The table below lists the Fermi velocity, density of states near the Fermi level and lattice parameter a of 12 crystals with the hcp structure, all calculated with PBEsol in CP2K.

```
crystal,mean Fermi velocity (×10⁵ m/s),DOS within 0.2 eV of the Fermi level (states/eV per atom),a (Å)
Zn,14.6,0.181,2.612
Au,12.6,0.304,2.861
Cu,9.8,0.322,2.528
Os,8.1,0.561,2.729
Sb,11.4,0.663,3.449
W,5.2,0.977,2.754
Ta,5.0,1.231,2.874
Rh,4.0,1.575,2.696
V,3.3,1.695,2.580
Pt,3.7,1.880,2.735
Y,2.7,1.917,3.608
Sc,2.4,1.926,3.275
```

The highest Fermi velocity in the table was found for Zn, at 14.6 ×10⁵ m/s. The lowest Fermi velocity was that of Sc, at 2.4 ×10⁵ m/s. In most cases, a crystal with a higher density of states near the Fermi level showed a lower Fermi velocity. One case ran the other way: Sb, with the higher density of states near the Fermi level (0.663 states/eV per atom against 0.322 states/eV per atom for Cu), had a Fermi velocity of 11.4 ×10⁵ m/s, higher than the 9.8 ×10⁵ m/s of Cu.